## Maximum atomic spin moment, density of states near the Fermi level and degree of spin polarisation near the Fermi level across crystals of space group I4/m

We run RPBE calculations in GPAW on 7 crystals of space group I4/m and collect their maximum atomic spin moment, density of states near the Fermi level and degree of spin polarisation near the Fermi level in the table below. The geometry comes from another method: we relax each crystal structure with PBEsol before computing anything else. One column is not a calculated result: the mean atomic mass, which we read off the formula.

| crystal | max. spin moment of an atom (μB) | DOS within 0.2 eV of the Fermi level (states/eV per atom) | mean atomic mass (u) | degree of spin polarisation (%) |
|---|---|---|---|---|
| Sr2RuSnO6 | 1.40 | 0.500 | 49.1 | 100 |
| ZrRuPb2O6 | 1.33 | 0.283 | 70.3 | 90 |
| RuSnPb2O6 | 1.33 | 0.447 | 73.0 | 95 |
| HfRuPb2O6 | 1.33 | 0.292 | 79.0 | 91 |
| TiRuPb2O6 | 1.30 | 0.290 | 65.9 | 64 |
| RuGePb2O6 | 1.22 | 0.444 | 68.4 | 83 |
| NbRuPb2O6 | 0.75 | 0.327 | 70.4 | 79 |

Degree of spin polarisation near the Fermi level and maximum atomic spin moment tend to move together here: a higher degree of spin polarisation near the Fermi level usually comes with a larger maximum atomic spin moment. Take RuGePb2O6 and TiRuPb2O6. The degree of spin polarisation near the Fermi level of RuGePb2O6 is higher, 83 % against 64 %, but its maximum atomic spin moment, 1.22 μB, is smaller than that of TiRuPb2O6, 1.30 μB. If we scan the maximum atomic spin moment column, Sr2RuSnO6 comes out on top and NbRuPb2O6 ends up at the bottom.